Density of states near the Fermi level and Fermi velocity of crystals that contain sulfur

The table gives calculated values of the density of states near the Fermi level and Fermi velocity for 10 crystals that contain sulfur. The calculations were done in CP2K 2026.2 with PBE. For the relaxation of the crystal structures, PBE+D3(BJ) was used, a different method from the one behind these values. Unlike the other columns, the mean atomic mass was not calculated in the runs but simply worked out from the formula.

| crystal | DOS within 0.2 eV of the Fermi level (states/eV per atom) | mean Fermi velocity (×10⁵ m/s) | mean atomic mass (u) |
|---|---|---|---|
| RuS2 (CdI2 type) | 1.148 | 2.46 | 55.06 |
| TiTeS (P3m1) | 0.414 | 3.34 | 69.18 |
| VS2 (CdI2 type) | 0.688 | 3.38 | 38.35 |
| MoS2 (CdI2 type) | 0.417 | 3.88 | 53.36 |
| MoS2 (R-3m) | 0.339 | 4.08 | 53.36 |
| PdS2 (CdI2 type) | 0.311 | 4.20 | 56.85 |
| PtTeS (P3m1) | 0.245 | 4.94 | 118.25 |
| WS3 (ReO3 type) | 0.628 | 5.45 | 70.00 |
| TaS2 (CdI2 type) | 0.469 | 5.56 | 81.69 |
| SnSeS (R3m) | 0.322 | 5.70 | 76.58 |

When the crystals are compared, those with a higher Fermi velocity usually also show a higher mean atomic mass, though there may be exceptions. MoS2 (R-3m) and TiTeS go against this tendency. MoS2 (R-3m) has the higher Fermi velocity of the two (4.08 ×10⁵ m/s against 3.34 ×10⁵ m/s), but its mean atomic mass (53.36 u) is lower than that of TiTeS (69.18 u).